Crystals that contain nickel: calculated degree of spin polarisation near the Fermi level and maximum atomic spin moment

Below are 9 crystals that contain nickel with their degree of spin polarisation near the Fermi level and maximum atomic spin moment, as calculated using SIESTA 5.4.2 with PBE. Mean atomic masses were derived from the formulas, not obtained from the calculations.

```
crystal	degree of spin polarisation (%)	mean atomic mass (u)	max. spin moment of an atom (μB)
Co3Ni2Pd2 (I4mm)	74.00	72	1.849
MnNiP2 (P-3m1)	7.50	44	2.128
Co2Ni3O5 (R-3m)	50.11	37	2.560
FeNi3 (R-3m)	71.85	58	2.586
Fe2CoNi3 (C2)	66.36	58	2.688
Fe4Co3Ni (Cmmm)	68.71	57	2.847
FeNi4Au2 (R-3m)	76.56	98	2.913
Fe4CoNi2Pt (P4mm)	73.54	74	2.916
Fe2NiPt3 (P2/m)	58.06	126	3.047
```

Maximum atomic spin moment ranges from 1.849 μB for Co3Ni2Pd2 up to 3.047 μB for Fe2NiPt3. Crystals with a larger maximum atomic spin moment mostly have a higher mean atomic mass as well, though not in every case. Compare Fe4Co3Ni with Co3Ni2Pd2. The maximum atomic spin moment of Fe4Co3Ni is larger (2.847 μB against 1.849 μB), yet its mean atomic mass (57 u) is lower than that of Co3Ni2Pd2 (72 u).